## Table of shear modulus, bulk modulus and maximum zone-centre phonon frequency without LO shift for crystals of space group Cm

The table below gives calculated shear modulus, bulk modulus and maximum zone-centre phonon frequency without LO shift for 9 crystals of space group Cm, obtained with MACE-MPA-0 as implemented in MACE 0.3.16.

| crystal | shear modulus (GPa) | bulk modulus (GPa) | max. phonon at Γ, no LO shift (cm⁻¹) |
|---|---|---|---|
| Sc2HfGeO7 | 42.66 | 126.4 | 888.1 |
| Al3Ga2SbN6 | 73.85 | 143.3 | 746.8 |
| YAl2GaO6 | 32.39 | 143.4 | 710.5 |
| ZnCdGe2O4 | 9.59 | 19.1 | 557.0 |
| Ga3SbPN | 29.75 | 59.1 | 401.3 |
| Pt4Se3S5 | 22.68 | 55.8 | 325.3 |
| Cd6SeS5 | 14.62 | 48.8 | 270.8 |
| Hg2SeS | 13.03 | 43.0 | 244.2 |
| MnZn5Te4Se2 | 20.34 | 47.5 | 207.7 |

The values of maximum zone-centre phonon frequency without LO shift span from 207.7 cm⁻¹ (MnZn5Te4Se2) up to 888.1 cm⁻¹ (Sc2HfGeO7). In most cases, the entries with a higher shear modulus are also those with a higher maximum zone-centre phonon frequency without LO shift. MnZn5Te4Se2 and ZnCdGe2O4 go against this tendency. The shear modulus of MnZn5Te4Se2 is higher (20.34 GPa compared with 9.59 GPa), but its maximum zone-centre phonon frequency without LO shift, at 207.7 cm⁻¹, is lower than the 557.0 cm⁻¹ of ZnCdGe2O4. Averaged over the 4 entries that contain selenium, the maximum zone-centre phonon frequency without LO shift is 262.0 cm⁻¹, compared with 660.7 cm⁻¹ for the rest.